## Maximum atomic spin moments of crystals of space group C2/c that contain oxygen

Calculations with r2SCAN in VASP gave the maximum atomic spin moments listed here for 8 crystals of space group C2/c that contain oxygen. Structures used here come from an earlier relaxation with PBE+U. Mean atomic masses come from the formulas, not from the calculations.

```
crystal,mean atomic mass (u),max. spin moment of an atom (μB)
K5VO5,29.7,0.00
Ca3VCuO6,30.1,0.95
ZnCo4O7,34.4,2.84
KMnSi2O6,24.6,3.80
ZrNi2O4,38.9,1.67
MgTa2Ni2O8,48.6,1.66
KNaVO3,26.8,1.01
Li2V3BiO8,36.0,1.71
```

At 3.80 μB, the maximum atomic spin moment of KMnSi2O6 is the largest in the table. The smallest is that of K5VO5, at 0.00 μB. The maximum atomic spin moment and the mean atomic mass show no clear relation in this table.